This table lists the mean nearest-neighbour distance and band gap of 20 crystals that contain magnesium. The values were calculated with LAK in VASP.

```
crystal               mean nearest-neighbour distance (Å)  band gap (eV)
MgSnB2O6 (R-3)                                     1.5237           4.85
Na2MgC2O6 (R-3)                                    1.5490           5.34
MgO2 (Pa-3)                                        1.6973           4.75
Mg4SiSnO8 (F-43m)                                  1.8691           4.22
MgGeN2 (P3m1)                                      1.8919           0.76
MgTiO3 (R-3)                                       1.9194           4.04
Mg2HfTiO6 (R3)                                     1.9773           4.29
MgZnO2 (P3m1)                                      1.9826           2.46
CaMgF4 (I4_1md)                                    2.0177           7.22
MgSnN2 (R3m)                                       2.0554           0.22
LiMgN (half-Heusler)                               2.1458           3.32
La2MgO4 (I4/mmm)                                   2.1499           2.99
Mg3CdO4 (Pm-3m)                                    2.2106           2.07
MgCr2S4 (spinel)                                   2.4395           1.86
Mg3ZnS4 (P4/mmm)                                   2.5781           1.76
MgCdS2 (P4/mmm)                                    2.7027           1.18
LiMg (CsCl type)                                   2.9630           0.00
Mg5Au (R32)                                        3.0207           0.00
LiMg (P-3m1)                                       3.1040           0.00
MgIn (CsCl type)                                   3.1321           0.00
```

In most cases, a larger band gap goes with a smaller mean nearest-neighbour distance. One exception can be seen when LiMgN is compared with MgGeN2. LiMgN has the larger band gap, 3.32 eV against 0.76 eV. But its mean nearest-neighbour distance is larger, 2.1458 Å against 1.8919 Å. The tendency also fails for CaMgF4 and Mg4SiSnO8. CaMgF4 has a band gap of 7.22 eV, while Mg4SiSnO8 has 4.22 eV. So CaMgF4 has the larger band gap. Its mean nearest-neighbour distance is larger, though, with 2.0177 Å against 1.8691 Å for Mg4SiSnO8. Among these crystals, the mean nearest-neighbour distance is largest for MgIn, with 3.1321 Å. It is smallest for MgSnB2O6, with 1.5237 Å.